## Calculated mean nearest-neighbour distance and density of crystals that contain cadmium

The entries in the table are the mean nearest-neighbour distance and density of 12 crystals that contain cadmium, computed with PBEsol in the unnamed code. The column with the mean atomic mass is taken from the formula of each crystal rather than computed.

```
crystal	mean atomic mass (u)	mean nearest-neighbour distance (Å)	density (g/cm³)
LiCdPd5Pt (P4/mmm)	105.82	2.702	11.944
CdHgO2 (P4/nmm)	86.25	2.348	10.578
Cd2Co3Ni3C2 (P-4m2)	60.17	2.048	9.184
ZnCdO2 (R-3m)	52.45	2.200	7.750
ZnCdO2 (P-6m2)	52.45	2.121	6.484
CdAg2SiTe4 (I-42m)	108.33	2.626	5.894
AlCd2AgTe4 (Amm2)	108.76	2.690	5.635
Cd3Te2S (P3m1)	104.08	2.664	5.606
MgCd3Se4 (P-43m)	84.68	2.596	5.093
CdS (P6_3mc)	72.23	2.522	4.856
MgCdSe2 (Cm)	73.66	2.584	4.514
CdCu2SiS4 (Ama2)	49.48	2.213	4.249
```

If the crystals are compared in pairs, the one with the larger mean nearest-neighbour distance mostly has the higher mean atomic mass too. The trend does not hold for CdCu2SiS4 and Cd2Co3Ni3C2. With 2.213 Å, CdCu2SiS4 has the larger mean nearest-neighbour distance (against 2.048 Å for Cd2Co3Ni3C2), but its mean atomic mass is lower: 49.48 u against 60.17 u. The mean nearest-neighbour distance ranges from 2.048 Å for Cd2Co3Ni3C2 to 2.702 Å for LiCdPd5Pt.